For 9 antimony-doped crystals that contain germanium, the maximum gap near the Fermi level, distance to the site's neighbours and substitution energy given here were obtained from LDA calculations carried out with CP2K 2026.2.

| crystal | crystal structure | defect | max. gap near the Fermi level (eV) | mean distance to neighbours (Å) | substitution energy (eV) |
|---|---|---|---|---|---|
| Sc2Ge2Te5 | P-3m1 | Sb-doped, cell of 36 atoms | 0.308 | 2.826 | 0.54 |
| Si7Ge | P2_1/m | Sb-doped, cell of 32 atoms | 0.234 | 2.543 | 0.93 |
| SiGe2 | I-4m2 | Sb-doped, cell of 30 atoms | 0.505 | 2.599 | 0.97 |
| Si3Ge7 | R3m | Sb-doped, cell of 30 atoms | 0.457 | 2.598 | 1.01 |
| MgGeP2 | I-42d | Sb-doped, cell of 32 atoms | 1.029 | 2.572 | 1.69 |
| GeSn3O8 | P2 | Sb-doped, cell of 24 atoms | 0.885 | 2.055 | 2.20 |
| Si3GeO8 | Immm | Sb-doped, cell of 48 atoms | 2.311 | 2.027 | 5.30 |
| Si3Ge3N8 | P-6 | Sb-doped, cell of 28 atoms | 1.468 | 2.038 | 6.99 |
| SiGeO4 | Cmmm | Sb-doped, cell of 24 atoms | 1.597 | 2.041 | 7.48 |

Among the entries, Sb-doped Si3GeO8 has the largest maximum gap near the Fermi level at 2.311 eV, while Sb-doped Si7Ge has the smallest, at 0.234 eV. In general, a higher substitution energy goes along with a larger maximum gap near the Fermi level in this set.

This is not without exceptions. Sb-doped Si7Ge, whose substitution energy of 0.93 eV is higher than that of Sb-doped Sc2Ge2Te5 (0.54 eV), has a maximum gap near the Fermi level of 0.234 eV, which is smaller than the 0.308 eV of Sb-doped Sc2Ge2Te5. Taken separately, the 3 crystals that contain oxygen average 1.598 eV in maximum gap near the Fermi level, and the rest average 0.667 eV.

Defect energies are for neutral defects, with the atoms added or removed exchanged with the pure elements.